Here you will find 12 films that contain nitrogen together with their electron affinity, band gap and ionisation energy. Every value comes from an RPBE calculation run in SIESTA 5.4.2. Structure relaxation was done in an earlier step, using PBEsol.

| crystal | crystal structure | film | electron affinity (eV) | band gap (eV) | ionisation energy (eV) |
|---|---|---|---|---|---|
| YScN2(010) | C2/m | 5.0 Å | 2.2 | 0.2 | 2.43 |
| ScN(110) | rock salt | 9.5 Å | 2.4 | 0.4 | 2.79 |
| BN(10-10) | wurtzite | 8.8 Å | 2.5 | 3.8 | 6.25 |
| Al2GaN3(100) | Cmc2_1 | 9.4 Å | 2.9 | 2.8 | 5.70 |
| Sc2AlN3(010) | C2/c | 13.9 Å | 3.1 | 0.5 | 3.58 |
| ZnSiN2(11-20) | R-3m | 8.5 Å | 3.3 | 1.6 | 4.90 |
| Al5AsP2N2(11-20) | R3m | 7.1 Å | 3.6 | 1.4 | 5.02 |
| Si3N4(0001) | P6_3/m | 7.3 Å | 3.7 | 1.8 | 5.58 |
| ZnGeN2(010) | P2_1/c | 9.6 Å | 4.0 | 1.7 | 5.64 |
| GaInN2(100) | Pmn2_1 | 5.0 Å | 4.2 | 0.7 | 4.98 |
| Sn3N4(0001) | P6_3/m | 3.4 Å | 4.4 | 1.4 | 5.77 |
| GeSn2N4(010) | P2_1/m | 8.3 Å | 5.2 | 0.2 | 5.38 |

Crystals with a larger band gap tend to have a higher ionisation energy as well, though not in every case. One exception is ZnSiN2(11-20). Its band gap is larger than that of GeSn2N4(010) (1.6 eV against 0.2 eV), yet its ionisation energy is lower (4.90 eV against 5.38 eV).

Si3N4(0001) and Sn3N4(0001) form another exception. The band gap of Si3N4(0001) is 1.8 eV and that of Sn3N4(0001) is 1.4 eV, so Si3N4(0001) has the larger band gap of the two. Its ionisation energy, however, is lower: 5.58 eV for Si3N4(0001) against 5.77 eV for Sn3N4(0001). Averaged over the 3 crystals that contain scandium, the band gap is 0.4 eV. For the remaining crystals it is 1.7 eV.